## Computed values for crystals that contain oxygen: minimum direct gaps

I calculated the minimum direct gaps of 9 crystals that contain oxygen with HSE06, using VASP 6.6.1, and put the results in the table below. I took the crystal structures from an earlier relaxation with PBE and did not relax them again. The average atomic mass is fixed by the formula, so it doesn't depend on the calculations.

| crystal | structure | minimum direct gap (eV) | mean atomic mass (u) |
|---|---|---|---|
| ScAlO3 | C2/m | 6.322 | 23.99 |
| HfO2 | Pca2_1 | 6.244 | 70.16 |
| HfO2 | rutile | 5.522 | 70.16 |
| SrLiLaHf3O9 | P3m1 | 5.363 | 60.86 |
| ZrTi3O8 | Pm | 4.612 | 30.23 |
| HfPbO3 | Amm2 | 3.946 | 86.74 |
| GaCuO2 | P6_3/mmc | 3.567 | 41.32 |
| TaVO5 | Pmn2_1 | 3.279 | 44.56 |
| ZnSnO3 | R-3 | 3.057 | 46.42 |

The minimum direct gap tells you little about the mean atomic mass in this table. I don't see a consistent pattern. Averaged over the 4 crystals that contain hafnium, the minimum direct gap is 5.269 eV. For the rest it is 4.167 eV. ScAlO3 and HfO2 (Pca2_1) have nearly the same minimum direct gap (6.322 eV and 6.244 eV), but their mean atomic mass differs clearly: 23.99 u against 70.16 u.